The following table gives calculated outward shift of the neighbours and maximum shift of a host atom for 9 point defects in crystals that contain tellurium. The calculations used MACE-MPA-0+D3(BJ) and were carried out in MACE 0.3.16.

| crystal | crystal structure | defect | mean outward shift of neighbours (Å) | max. shift of a host atom (Å) |
|---|---|---|---|---|
| W4TeSe7 | P3m1 | W vacancy (site 2 of 4), cell of 35 atoms | -0.10 | 0.1 |
| ZnCd3Te2Se2 | Cmm2 | Zn vacancy, cell of 31 atoms | -0.16 | 0.3 |
| Bi3SbTe5Se | R3m | Bi vacancy (site 2 of 3), cell of 29 atoms | -0.18 | 0.3 |
| GaInTe2 | P-6m2 | In vacancy, cell of 31 atoms | -0.62 | 1.0 |
| Mg2Cd2Te3S | Pmm2 | S vacancy, cell of 31 atoms | -0.45 | 0.7 |
| Bi5SbTe5Se | P3m1 | Bi vacancy (site 1 of 5), cell of 35 atoms | -0.08 | 0.2 |
| Ga4TeSeS2 | P3m1 | Ga-on-Te antisite, cell of 32 atoms | -0.33 | 0.4 |
| GaInTeSe | R3m | Te-on-In antisite, +1% biaxial strain in the (0001) plane, cell of 28 atoms | 0.15 | 0.3 |
| BiTeI | P3m1 | I-on-Te antisite, cell of 27 atoms | 0.16 | 0.2 |

The largest maximum shift of a host atom in the table belongs to the In vacancy in GaInTe2, and the smallest maximum shift of a host atom belongs to the W vacancy in W4TeSe7. The table shows an inverse tendency between outward shift of the neighbours and maximum shift of a host atom. A larger outward shift of the neighbours mostly comes with a smaller maximum shift of a host atom. The Te-on-In antisite in GaInTeSe and the W vacancy in W4TeSe7 go against this tendency. The outward shift of the neighbours of the Te-on-In antisite in GaInTeSe (0.15 Å) is larger than that of the W vacancy in W4TeSe7 (-0.10 Å), yet its maximum shift of a host atom (0.3 Å) is larger than the maximum shift of a host atom of the W vacancy in W4TeSe7 (0.1 Å). Splitting the table by whether the crystals contain selenium gives a mean maximum shift of a host atom of 0.3 Å for those 6 crystals and 0.6 Å for the rest.